### Debye temperature, lattice parameter a and elastic constant C44 of crystals with the half-Heusler structure

Each row is one of 9 crystals with the half-Heusler structure. The columns give the Debye temperature, lattice parameter a and elastic constant C44. These are calculated values (PBEsol, GPAW 26.7.0).

```
crystal  elastic Debye temperature (K)  a (Å)  C44 (GPa)
AlGaCo                             391  5.613      48.22
NbCoSi                             556  5.576     114.72
LuCdSn                             119  6.733       9.23
InNiSb                             263  6.177      32.88
SrMgGe                             255  6.980      13.16
LuHgSn                              49  6.778       1.25
InNiSn                             285  6.129      41.29
LiZnP                              508  5.686      59.75
LuZnSn                             207  6.421      21.97
```

As a rule, a higher elastic constant C44 comes with a smaller lattice parameter a. There may be exceptions. The trend is not strict. For SrMgGe the elastic constant C44 is 13.16 GPa, for LuCdSn it is 9.23 GPa. So SrMgGe has the higher elastic constant C44. But the lattice parameter a of SrMgGe (6.980 Å) is larger than that of LuCdSn (6.733 Å). The lattice parameter a spans from 5.576 Å for NbCoSi to 6.980 Å for SrMgGe.